Computed Debye temperature, longitudinal speed of sound and density for crystals of space group Cm

We calculated the Debye temperature, longitudinal speed of sound and density of 13 crystals of space group Cm with Stillinger-Weber in LAMMPS. The table collects the results.

| crystal | elastic Debye temperature (K) | longitudinal speed of sound (km/s) | density (g/cm³) |
|---|---|---|---|
| Cd3Hg3Te3Se2S | 182.12 | 3.3 | 6.9 |
| Zn3CdHg2Te6 | 178.98 | 3.3 | 6.6 |
| Hg4SeS3 | 192.29 | 3.5 | 7.9 |
| ZnCd2Hg3Te3S3 | 202.51 | 3.6 | 6.7 |
| Cd7Te5SeS | 209.88 | 3.7 | 5.8 |
| Zn2Hg3Se2S3 | 208.65 | 3.7 | 6.8 |
| ZnCd3Se4 | 263.04 | 4.2 | 5.7 |
| ZnCd4Se4S | 273.15 | 4.3 | 5.5 |
| ZnCd4HgS6 | 296.11 | 4.6 | 5.2 |
| Zn4HgSe2S3 | 271.15 | 4.6 | 5.4 |
| Zn6Se5S | 286.09 | 4.6 | 5.1 |
| Zn5HgSe2S4 | 293.45 | 4.9 | 5.2 |
| Zn2Cd2SeS3 | 321.90 | 5.0 | 4.8 |

The density is highest for Hg4SeS3 (7.9 g/cm³) and lowest for Zn2Cd2SeS3 (4.8 g/cm³). Crystals with a higher density tend to have a lower longitudinal speed of sound.

Zn2Hg3Se2S3 runs against this tendency: its density is higher than that of Zn3CdHg2Te6 (6.8 g/cm³ vs. 6.6 g/cm³), but its longitudinal speed of sound is higher (3.7 km/s vs. 3.3 km/s). Averaged over the 10 crystals that contain zinc, the density is 5.7 g/cm³. The remaining crystals average 6.9 g/cm³.